## Crystals that contain niobium: mean nearest-neighbour distance and shear modulus

The table below gives the mean nearest-neighbour distance and shear modulus of 6 crystals that contain niobium, calculated with PBE in Quantum ESPRESSO.

<table>
<tr><th>crystal</th><th>mean nearest-neighbour distance (Å)</th><th>shear modulus (GPa)</th></tr>
<tr><td>Li2NbBiO6 (R-3)</td><td>1.9846</td><td>74.37</td></tr>
<tr><td>Li2TaNbO6 (R3)</td><td>1.9402</td><td>70.18</td></tr>
<tr><td>Hf3NbN4 (Pm-3m)</td><td>2.2565</td><td>148.92</td></tr>
<tr><td>NbP (WC type)</td><td>2.5458</td><td>113.00</td></tr>
<tr><td>NbVIr6 (Fm-3m)</td><td>2.7420</td><td>212.62</td></tr>
<tr><td>NbC (zinc blende)</td><td>2.0941</td><td>68.05</td></tr>
</table>

In most cases, a crystal whose shear modulus is higher also has a larger mean nearest-neighbour distance. The trend does not hold for Li2NbBiO6 and NbC. Although Li2NbBiO6 has a higher shear modulus (74.37 GPa versus 68.05 GPa), its mean nearest-neighbour distance is smaller, at 1.9846 Å compared with 2.0941 Å. The mean nearest-neighbour distance ranges from 1.9402 Å for Li2TaNbO6 to 2.7420 Å for NbVIr6.